Computed distance to the site's neighbours and substitution energy for point defects in crystals that contain aluminium

Calculation setup: PBEsol, code GPAW. The table gives distance to the site's neighbours and substitution energy for 11 point defects in crystals that contain aluminium.

| crystal | crystal structure | defect | mean distance to neighbours (Å) | substitution energy (eV) |
|---|---|---|---|---|
| Al2AsP | P-4m2 | Ge-doped, cell of 32 atoms | 2.454 | 2.2 |
| Al2CuS4 | – | Sn-doped, sheet, cell of 28 atoms | 2.591 | 2.1 |
| AlGaIn2As4 | R3m | Si-doped, cell of 32 atoms | 2.448 | 1.1 |
| AlGa2In2As5 | R3m | Hg-doped, cell of 30 atoms | 2.577 | 1.0 |
| Al3NiCu | P-3m1 | Li-doped, cell of 30 atoms | 2.594 | 0.8 |
| Al2Cu | CdI2 type | Sn-doped, cell of 27 atoms | 2.878 | 0.7 |
| AlRh3 | P6_3/mmc | Ga-doped, cell of 24 atoms | 2.685 | 0.6 |
| TiNbAl10 | P312 | Sn-doped, cell of 36 atoms | 2.904 | 0.4 |
| NbAl12 | Im-3 | Zn-doped, cell of 26 atoms | 2.838 | 0.4 |
| NbAlRu2 | Heusler | Ti-doped, cell of 32 atoms | 2.642 | -0.6 |
| Al2BAs3 | P3m1 | Ge-doped, cell of 36 atoms | 2.618 | -1.3 |

Crystals with a larger distance to the site's neighbours tend to have a lower substitution energy, though not without exceptions. The tendency breaks for Sn-doped Al2Cu and Ge-doped Al2BAs3. Although the distance to the site's neighbours of Sn-doped Al2Cu (2.878 Å) is larger than that of Ge-doped Al2BAs3 (2.618 Å), the substitution energy of Sn-doped Al2Cu (0.7 eV) is higher than that of Ge-doped Al2BAs3 (-1.3 eV). 4 of the crystals contain arsenic. Their mean distance to the site's neighbours is 2.524 Å, compared with 2.733 Å for the rest. All defects are neutral. Energies refer to atoms exchanged with the pure elements.